# Mean nearest-neighbour distance and surface energy of films that contain gallium

The table covers 8 films that contain gallium. Each row gives mean nearest-neighbour distance and surface energy as calculated with SevenNet-l3i5, using SevenNet.

```
crystal          crystal structure    film  mean nearest-neighbour distance (Å)  surface energy (J/m²)
NbGaO4(010)                   P2/c  11.1 Å                                1.913                    0.9
Li2Ga2Se3S(010)                 Cm   3.9 Å                                2.336                    0.1
GaAs(10-10)               wurtzite  10.6 Å                                2.443                    0.5
Ga4InAs5(100)                 Imm2   8.3 Å                                2.479                    0.5
Ti2GaSi(010)                Pmc2_1   5.1 Å                                2.538                    1.7
LiGaTe2(11-20)                 R3m   6.6 Å                                2.605                    0.2
Al2GaBi3(010)                 Imm2  20.2 Å                                2.768                    0.3
GaSb(100)                    I-4m2  13.6 Å                                2.844                    0.3
```

Of all the crystals here, GaSb(100) comes out with the largest mean nearest-neighbour distance (2.844 Å), while NbGaO4(010) has the smallest (1.913 Å). Between the surface energy and the mean nearest-neighbour distance, this table shows no clear relation.